# Point defects in crystals that contain sulfur, calculated gap between filled and empty levels, substitution energy and change in volume per atom

Listed below are 7 point defects in crystals that contain sulfur with their gap between filled and empty levels, substitution energy and change in volume per atom, as computed with HSE06 in the unnamed code.

| crystal | crystal structure | defect | gap between filled and empty levels (eV) | substitution energy (eV) | change in volume (%) |
|---|---|---|---|---|---|
| Cu2ZnSnS4 | I-42m | Hf-doped, cell of 32 atoms | 1.5 | -2.896 | 0.09 |
| CdS | wurtzite | Ca-doped, cell of 36 atoms | 2.3 | -2.444 | 1.12 |
| Ga2S3 | P6_1 | Al-doped, cell of 30 atoms | 3.0 | -1.013 | -0.10 |
| Mg3Pb4Se4S3 | R3m | Cl-doped, cell of 42 atoms | 0.0 | -0.142 | -0.12 |
| CuCSN | R3m | Sb-doped, cell of 32 atoms | 0.0 | 2.146 | 3.26 |
| ZnS | zinc blende | Mo-doped, cell of 32 atoms | 1.4 | 3.467 | 0.47 |
| CuSbS2 | Pnma | C-doped, cell of 32 atoms | 0.0 | 5.150 | -1.67 |

The table shows a tendency for the gap between filled and empty levels and the substitution energy to vary in opposite directions. Al-doped Ga2S3 departs from this tendency: its gap between filled and empty levels is larger than that of Hf-doped Cu2ZnSnS4 (3.0 eV against 1.5 eV), yet its substitution energy is higher (-1.013 eV against -2.896 eV). The mean gap between filled and empty levels is 0.5 eV for the 3 crystals that contain copper and 1.7 eV for the rest. Defect energies are stated for neutral defects, with the pure elements as the reservoir for atoms added or removed.